Calculated values of shear modulus, maximum zone-centre phonon frequency without LO shift and transverse speed of sound are reported here for 11 crystals that contain gallium. They were obtained with UPET at the PET-OMat-S level.

\begin{tabular}{lrrr}
\hline
crystal & shear modulus (GPa) & max. phonon at Γ, no LO shift (cm⁻¹) & transverse speed of sound (km/s) \\
\hline
Y2Sc4GaN7 (R3m) & 96.3 & 622.7 & 4.338 \\
Mn6GaGe (P4/mmm) & 60.6 & 292.0 & 2.745 \\
Al2GaAs2P (Cm) & 41.7 & 406.7 & 3.348 \\
Al2Ga2SbAs3 (Cm) & 36.2 & 334.9 & 2.849 \\
Ga3BSbP3 (P3m1) & 35.3 & 571.1 & 2.812 \\
Al2GaSbAs2 (I-4m2) & 33.5 & 353.1 & 2.812 \\
GaIn2AsP2 (Cm) & 32.1 & 325.6 & 2.607 \\
GaInAsP (P3m1) & 31.4 & 321.1 & 2.559 \\
Ga3In2As5 (C2) & 30.9 & 241.0 & 2.440 \\
GaCoAgAu (P4mm) & 28.2 & 218.9 & 1.546 \\
GaCd3N (Pm-3m) & 9.5 & 325.3 & 1.171 \\
\hline
\end{tabular}

The maximum zone-centre phonon frequency without LO shift ranges from 218.9 cm⁻¹ for GaCoAgAu to 622.7 cm⁻¹ for Y2Sc4GaN7. There is a broad tendency for the maximum zone-centre phonon frequency without LO shift to increase with the transverse speed of sound: entries with a higher transverse speed of sound mostly show a higher maximum zone-centre phonon frequency without LO shift. The trend does not hold for Mn6GaGe and GaCd3N. The transverse speed of sound is higher for Mn6GaGe (2.745 km/s) than for GaCd3N (1.171 km/s), but the maximum zone-centre phonon frequency without LO shift of Mn6GaGe, 292.0 cm⁻¹, is lower than the 325.3 cm⁻¹ of GaCd3N. With a transverse speed of sound of 2.849 km/s for Al2Ga2SbAs3 and 2.812 km/s for Ga3BSbP3, the two crystals are almost equal in this respect, but the maximum zone-centre phonon frequency without LO shift is 334.9 cm⁻¹ for Al2Ga2SbAs3 and 571.1 cm⁻¹ for Ga3BSbP3.